Calculated values of band gaps follow for 12 crystals of space group P3m1. Method: MS2. Program: GPAW. Before these calculations, each structure was relaxed using PBEsol. The column of mean atomic mass needs no calculation, only the formula.

| crystal | mean atomic mass (u) | band gap (eV) |
|---|---|---|
| Al3AsP2 | 36.30 | 1.699 |
| Ga3AsP2 | 57.67 | 1.622 |
| HfSi4C5 | 35.09 | 1.175 |
| Si4SnC5 | 29.11 | 0.986 |
| Si2Ge | 42.93 | 0.949 |
| Si3Ge | 39.22 | 0.802 |
| In3AsP2 | 80.22 | 0.591 |
| AlGa2InSb4 | 96.04 | 0.000 |
| NiAuPdSn | 120.20 | 0.000 |
| AuSbTe2 | 143.48 | 0.000 |
| TaVWC3 | 75.29 | 0.000 |
| Cu2Ag2Au3Sn2 | 130.13 | 0.000 |

Al3AsP2 1.699 eV, Ga3AsP2 1.622 eV, In3AsP2 0.591 eV: with one element going down the group, the band gap decreases each time. Broadly, as the band gap rises here, the mean atomic mass falls. One exception: Al3AsP2 has a larger band gap than Si4SnC5, 1.699 eV against 0.986 eV, but a higher mean atomic mass, 36.30 u against 29.11 u. Mean band gap: 1.304 eV for the 3 crystals that contain phosphorus, 0.435 eV for the rest.